## Minimum direct gaps for a set of crystals of three elements

r2SCAN+D3(BJ) calculations in GPAW 26.7.0 give the minimum direct gaps of the 7 crystals of three elements listed here. The mean atomic mass is not a calculated result but follows from the formula.

| crystal | minimum direct gap (eV) | mean atomic mass (u) |
|---|---|---|
| H2SeO4 (P2_12_12_1) | 4.4 | 21 |
| Na3SbS4 (I-43m) | 2.4 | 40 |
| Hg2MoO4 (P2_1/c) | 2.1 | 80 |
| MgSnO2 (P4/nmm) | 2.0 | 44 |
| NbS2Br2 (P-1) | 1.8 | 63 |
| InSb3Te6 (Cm) | 0.7 | 125 |
| AlIn3Sb4 (Pmm2) | 0.6 | 107 |

The minimum direct gap mostly falls as the mean atomic mass rises: a higher mean atomic mass tends to mean a smaller minimum direct gap. One exception is Hg2MoO4. Its mean atomic mass is higher than that of MgSnO2, 80 u against 44 u, but its minimum direct gap is larger, 2.1 eV against 2.0 eV. The mean minimum direct gap is 2.8 eV among the 3 crystals that contain oxygen and 1.4 eV among the rest.